## Calculated elastic constant C33 and formation energy for crystals of space group P4/mmm

For 16 crystals of space group P4/mmm we calculated elastic constant C33 and formation energy with PBEsol, using the unnamed code, and collected the results in the table.

| crystal | C33 (GPa) | formation energy (eV/atom) |
|---|---|---|
| NaLaTi2O6 | 342.2 | −3.1299 |
| AlNi2Cu | 240.8 | −0.4153 |
| ZnNiAg2 | 175.8 | 0.0166 |
| VCu3 | 252.1 | 0.0557 |
| Al4Ni5Cu | 234.3 | −0.5489 |
| NbAl5Ni4 | 216.0 | −0.6085 |
| Ti2Al5Mo | 202.8 | −0.3308 |
| SrTi2PbO6 | 332.0 | −2.8124 |
| Re3W | 471.8 | 0.2107 |
| SrCaSn2O6 | 316.0 | −2.2149 |
| ZrVSiC | 294.2 | −0.1771 |
| CoRu | 468.2 | 0.1592 |
| YInN2 | 300.4 | −0.7972 |
| Ta2AlRu3 | 383.1 | −0.5237 |
| Sr2ZrHfO6 | 354.2 | −3.3506 |
| Ti2AlMo | 210.6 | −0.3487 |

For these crystals, the elastic constant C33 and the formation energy show no evident connection. The highest elastic constant C33 in the table belongs to Re3W, at 471.8 GPa. At the other end is ZnNiAg2, with 175.8 GPa.